Progress table: formation energy and volume per atom of crystals of space group P6_3/mmc

I have now computed formation energy and volume per atom for 15 crystals of space group P6_3/mmc with HSE06, running the unnamed code, and the results are collected in the following table. The mean atomic mass column is taken from the formulas and not from any of the runs.

```
crystal,formation energy (eV/atom),volume per atom (Å³),mean atomic mass (u)
CaCuAs,-0.94,20.123,60
SrPtAs,-1.14,23.677,119
Cu3Ir,0.19,12.501,96
Ti2Sn,-0.38,17.922,71
GaMo2C,-0.15,13.053,68
Al3Co,-0.31,13.628,35
ScAuO2,-2.33,13.822,68
Nb2Al3Ir,-0.74,15.328,76
Ta2Al3Pt,-0.74,15.367,106
Cr3Ge,0.79,12.001,57
SrPdAs,-1.10,23.737,90
Nb2Al3Pt,-0.81,15.486,77
Cu3Ge,-0.03,12.764,66
BaAgP,-0.85,26.180,92
SrZnSi,-0.45,24.109,60
```

I see a general tendency for a higher formation energy to go with a smaller volume per atom. The trend does not hold for SrZnSi and ScAuO2. Although the formation energy of SrZnSi is higher (-0.45 eV/atom compared with -2.33 eV/atom), its volume per atom of 24.109 Å³ is larger than the 13.822 Å³ of ScAuO2. Among these results, ScAuO2 has the lowest formation energy (-2.33 eV/atom) and Cr3Ge the highest formation energy (0.79 eV/atom).